This table contains 13 crystals of three elements. Their elastic constant C13 and elastic constant C12 were not taken from experiment but calculated with PBEsol in VASP.

```
crystal           C13 (GPa)  C12 (GPa)
MoSnSe4 (I-4)         12.92         10
CsCd4P3 (P4/mmm)      16.39         19
MoSeO (P4/nmm)        18.25        142
Ca2SbI (P3m1)         18.82         17
NaYF4 (R-3m)          25.97         46
LaCuS2 (R-3m)         47.87         35
Ga2In3P5 (I-4m2)      55.82         30
Al5BiP4 (I-4)         57.63         49
YClO (P4/nmm)         65.69         56
Ga2CdO4 (I-4)         71.40         84
Si3GeC2 (P3m1)        89.59         27
TiCu2Au (P4/mmm)     133.82        161
ZnNiPt2 (P4/mmm)     191.25        191
```

Crystals with a higher elastic constant C13 tend to have a higher elastic constant C12 as well. An exception to this tendency is Si3GeC2: its elastic constant C13 is higher than that of MoSeO (89.59 GPa against 18.25 GPa), yet its elastic constant C12 is lower (27 GPa against 142 GPa). Of all entries, ZnNiPt2 has the highest elastic constant C13, at 191.25 GPa, and MoSnSe4 the lowest, at 12.92 GPa.